The table below lists net spin moment per atom and density of states near the Fermi level for 6 crystals of space group R3 that contain oxygen, calculated with PW91 in GPAW. The crystal structures had been relaxed with PBE before these calculations.

```
crystal    net moment per atom (μB)  DOS within 0.2 eV of the Fermi level (states/eV per atom)
Li2TaOsO6                      0.27                                                       0.28
TiGa3O6                        0.09                                                       0.40
TiIn3O6                        0.02                                                       0.35
TiAl3O6                        0.10                                                       0.45
Li2NbOsO6                      0.22                                                       0.39
Fe2RuBiO6                      0.10                                                       0.54
```

There is no clear link between density of states near the Fermi level and net spin moment per atom in this set. Taking the 3 crystals that contain titanium separately, their mean net spin moment per atom comes to 0.07 μB, while the others average 0.20 μB. The series TiAl3O6 0.10 μB, TiGa3O6 0.09 μB, TiIn3O6 0.02 μB shows the net spin moment per atom decreasing with each step down the group. Of all entries, Li2TaOsO6 shows the largest net spin moment per atom (0.27 μB) and TiIn3O6 the smallest (0.02 μB).